The values in the table below are the density of states near the Fermi level and net spin moment per atom of 9 films with (110) faces, calculated with LDA using CP2K 2026.2. The geometries come from an earlier relaxation with PBE, not from these calculations.

| crystal | crystal structure | film | DOS within 0.2 eV of the Fermi level (states/eV per atom) | net moment per atom (μB) |
|---|---|---|---|---|
| TiCo2Sn(110) | Heusler | 4.3 Å | 1.0 | 0.0 |
| V3Al2Fe5(110) | – | 10 Å, Al at the surface | 0.8 | 0.0 |
| Al2CoNi(110) | P4/mmm | 8.2 Å | 0.6 | 0.0 |
| Al2CoAg(110) | P4/mmm | 4.1 Å | 0.7 | 0.1 |
| TiVGe4(110) | F222 | 8.6 Å | 0.7 | 0.2 |
| CrS2(110) | I-42d | 9.0 Å | 0.4 | 0.7 |
| MnNi2Ge(110) | Heusler | 8.2 Å | 0.7 | 1.1 |
| Mn2CoSi(110) | F-43m | 4.0 Å | 0.8 | 2.1 |
| FeCo(110) | CsCl type | 4.0 Å | 0.8 | 2.3 |

If you separate out the 3 crystals that contain aluminium, their mean net spin moment per atom is 0.0 μB, against 1.1 μB for the remaining ones. As far as this table goes, the density of states near the Fermi level shows no clear dependence on the net spin moment per atom.